The electron affinity, ionisation energy and band gap of 10 films that contain germanium were calculated with revPBE in GPAW and are tabulated below. All structures are those obtained by prior relaxation with PBE.

```
crystal            crystal structure              film  electron affinity (eV)  ionisation energy (eV)  band gap (eV)
ZnGeN2(010)                   Pna2_1             9.7 Å                     4.3                    5.91           1.57
GeSnO4(001)                   P2_1/c             7.7 Å                     5.8                    6.89           1.13
GeO2(001)                   P4_12_12             9.1 Å                     5.5                    7.71           2.24
Si2GeSn3(010)                   Imm2   6.5 Å, H-capped                     3.7                    4.18           0.46
Si3GeSn2C4(11-20)               P3m1             3.4 Å                     3.6                    4.48           0.87
Ge2TeS(010)                       Cm             6.1 Å                     3.9                    4.87           0.96
Si4GeSn(100)                    Imm2   8.1 Å, H-capped                     3.5                    4.43           0.98
SiGeSn2(110)                    C2/m  12.2 Å, H-capped                     3.7                    4.57           0.88
SiGeO4(100)                  P-42_1m             8.7 Å                     5.4                    8.22           2.84
TiGeO4(010)                     Cmmm            16.3 Å                     6.4                    7.47           1.09
```

In most cases the ionisation energy is higher where the band gap is larger. ZnGeN2(010) departs from this: its band gap is larger than that of TiGeO4(010) (1.57 eV against 1.09 eV), yet its ionisation energy is lower (5.91 eV against 7.47 eV).

A second deviation occurs between Si4GeSn(100) and SiGeSn2(110), where the larger band gap belongs to Si4GeSn(100) (0.98 eV against 0.88 eV) but the ionisation energy of Si4GeSn(100), 4.43 eV, is lower than that of SiGeSn2(110), 4.57 eV. Si2GeSn3(010) has the smallest band gap (0.46 eV), and SiGeO4(100) the largest (2.84 eV).